The following table lists 7 crystals of three elements together with their minimum direct gaps, values that were obtained from rev-vdW-DF2 calculations carried out in CP2K 2026.2. Before these calculations were carried out, the crystal structures had been relaxed with a different method, PBEsol. The mean atomic mass listed in the table is not a result of the calculations but follows directly from the chemical formula.

```
crystal   structure  minimum direct gap (eV)  mean atomic mass (u)
LaPO4      I4_1/amd                     5.63                 38.98
GaAlP2         P3m1                     1.56                 39.66
ScAgO2     P6_3/mmc                     2.81                 46.21
GaInO3         C2/m                     1.66                 46.51
HfTiO4         C2/m                     3.01                 48.39
HfSiC2         P3m1                     0.79                 57.65
Zn3Hg2S5        R3m                     0.31                 75.76
```

Looking across the table, the mean atomic mass is mostly lower where the minimum direct gap is larger, even if this does not hold for every pair of crystals. The comparison between HfTiO4 and GaAlP2 does not fit this picture. The minimum direct gap of HfTiO4 is 3.01 eV, larger than the 1.56 eV of GaAlP2, but the mean atomic mass of HfTiO4 is higher, at 48.39 u compared with 39.66 u.